Calculated distance to the site's neighbours and change in volume per atom for point defects in crystals that contain mercury

Here I have collected distance to the site's neighbours and change in volume per atom for 15 point defects in crystals that contain mercury. All values were calculated with r2SCAN, using VASP 6.6.1.

| crystal | crystal structure | defect | mean distance to neighbours (Å) | change in volume (%) |
|---|---|---|---|---|
| HgCdSe2 | Pmn2_1 | 25% Bi | 2.92 | 4.0 |
| Cd3HgSeS3 | R3m | Bi-doped, cell of 32 atoms | 2.75 | 2.5 |
| ZnHgSeS | P3m1 | Al-doped, cell of 36 atoms | 2.40 | 1.2 |
| ZnHg2Te3 | Imm2 | 16.7% Bi | 2.77 | 0.9 |
| Zn3Hg3TeSe5 | P3m1 | 6.67% Bi | 2.84 | 0.5 |
| MgCdHgTe3 | P3m1 | Ga-doped, cell of 24 atoms | 2.79 | 0.3 |
| CsHg2 | cubic Laves | 6.25% Sn | 3.22 | 0.1 |
| Hg4Te3S | I-42m | P-doped, cell of 32 atoms | 2.47 | -0.6 |
| ZnCd2Hg2Te5 | R3m | 20% Sb | 2.71 | -0.9 |
| ZnCdHgS3 | P3m1 | 25% Ag | 2.46 | -1.1 |
| LiHg | CsCl type | Ag-doped, cell of 32 atoms | 2.83 | -1.1 |
| Cd5HgTe3S3 | P3m1 | As-doped, cell of 36 atoms | 2.58 | -1.5 |
| MgHg2Te2Se | P3m1 | 25% Ag | 2.69 | -2.7 |
| ZnHgTeSe | R3m | Cu-doped, cell of 28 atoms | 2.46 | -2.8 |
| HgP2 | P6_3/mmc | 25% Ag | 3.05 | -7.8 |

- The distance to the site's neighbours is largest for CsHg2 with 6.25% Sn, with 3.22 Å, and smallest for Al-doped ZnHgSeS, with 2.40 Å.
- There is no clear link between distance to the site's neighbours and change in volume per atom in this set.
- The 5 crystals that contain sulfur have a mean distance to the site's neighbours of 2.53 Å, the others one of 2.83 Å.